### Calculated mean nearest-neighbour distance and minimum optical phonon frequency of crystals of two elements

For 7 crystals of two elements, the table gives the mean nearest-neighbour distance and minimum optical phonon frequency as calculated with vdW-DF-C09 in SIESTA.

```
crystal           mean nearest-neighbour distance (Å)  min. optical phonon at Γ (cm⁻¹)
Al3S4 (Fd-3m)                                   2.350                              126
Li3Bi (P6_3/mmc)                                2.777                               38
CaH2 (fluorite)                                 2.329                              684
PdBi2 (I4/mmm)                                  2.980                               46
WSe2 (P6_3/mmc)                                 2.556                               29
WTe2 (P6_3/mmc)                                 2.746                               32
Na2O (Pn-3m)                                    2.173                              -48
```

The minimum optical phonon frequency does not follow the mean nearest-neighbour distance in any recognisable way within this table. The mean nearest-neighbour distance ranges from 2.173 Å for Na2O to 2.980 Å for PdBi2. Al3S4 and CaH2 have nearly the same mean nearest-neighbour distance, 2.350 Å and 2.329 Å, but clearly different minimum optical phonon frequency: 126 cm⁻¹ against 684 cm⁻¹. The table follows the usual convention of reporting imaginary phonon frequencies as negative values. Any such value indicates that the structure is unstable in the form considered.